Values of minimum direct gap and volume per atom are given for 10 crystals of 5 elements. All were obtained from PBE+D3(BJ) calculations performed with GPAW 26.7.0.

```
crystal                 minimum direct gap (eV)  volume per atom (Å³)
K2Pb3C3O9F2 (P6_3/mmc)                      3.4                15.035
Ta2BiPS4O4 (Cm)                             2.3                18.532
W3MoTe3Se4S (Pm)                            0.8                21.069
WMoTe2SeS (Pmn2_1)                          0.7                21.322
ZrHfSn3Se5S5 (P3m1)                         0.8                23.640
Al2Ga6Te3Se3S2 (Pm)                         0.8                25.823
AlGaIn2Se3S (P3m1)                          0.6                25.958
Sc2BiSbTe2Se4 (Cm)                          0.4                26.511
Al2GaIn9Te3Se9 (P31m)                       0.5                29.098
AlGaIn2Te2Se2 (Pm)                          0.3                29.482
```

A larger volume per atom tends to accompany a smaller minimum direct gap, though not in every case. Contrary to this tendency, the minimum direct gap of Al2Ga6Te3Se3S2 (0.8 eV) is larger than that of WMoTe2SeS (0.7 eV), even though the volume per atom of Al2Ga6Te3Se3S2 (25.823 Å³) is larger than that of WMoTe2SeS (21.322 Å³). The 4 crystals that contain gallium have a mean volume per atom of 27.590 Å³, the others a mean of 21.018 Å³. The volume per atom is largest for AlGaIn2Te2Se2, at 29.482 Å³, and smallest for K2Pb3C3O9F2, at 15.035 Å³.